### Mean nearest-neighbour distance, band gap and density for a set of crystals that contain lead

The mean nearest-neighbour distance, band gap and density in the following table were computed in VASP with PW91, for 15 crystals that contain lead. The mean atomic mass in the table is not a result of the calculations. It follows directly from the formula.

| crystal | mean nearest-neighbour distance (Å) | band gap (eV) | density (g/cm³) | mean atomic mass (u) |
|---|---|---|---|---|
| TiSnPb2O6 (Pmm2) | 2.06 | 1.915 | 8.2 | 68 |
| GePbSe2 (P4/mmm) | 2.99 | 0.000 | 6.8 | 109 |
| Cs2PbCl6 (Fm-3m) | 2.85 | 1.418 | 3.6 | 76 |
| ZrPbSeO2 (P4/mmm) | 2.40 | 1.037 | 7.0 | 82 |
| PbTiO3 (Amm2) | 1.99 | 2.113 | 7.8 | 61 |
| PbSnS2 (P4/mmm) | 2.96 | 0.000 | 6.2 | 98 |
| PbBi (P4/mmm) | 3.54 | 0.000 | 10.7 | 208 |
| Cs4PbCl6 (R-3c) | 3.16 | 4.261 | 3.6 | 87 |
| Cs4PbI6 (R-3c) | 3.52 | 3.431 | 4.2 | 136 |
| ScTaPb2O6 (Fm-3m) | 2.19 | 2.585 | 8.9 | 74 |
| Ge4Pb (I-4m2) | 2.59 | 0.000 | 5.9 | 100 |
| HfTiPb2O6 (Pmm2) | 2.05 | 2.330 | 8.8 | 74 |
| Pb4Te2SeS (P2/m) | 3.11 | 0.578 | 7.8 | 149 |
| GePb7 (P-43m) | 2.92 | 0.000 | 7.7 | 190 |
| BaHf2PbO6 (P4/mmm) | 2.25 | 3.385 | 9.1 | 80 |

PbBi has the largest mean nearest-neighbour distance in the table, 3.54 Å, and PbTiO3 the smallest, 1.99 Å. Looking down the columns, the crystals with the higher mean atomic mass usually also have the larger mean nearest-neighbour distance. This does not hold for GePb7 and Cs4PbCl6. Although GePb7 has a higher mean atomic mass, 190 u against 87 u, its mean nearest-neighbour distance of 2.92 Å is smaller than the 3.16 Å of Cs4PbCl6.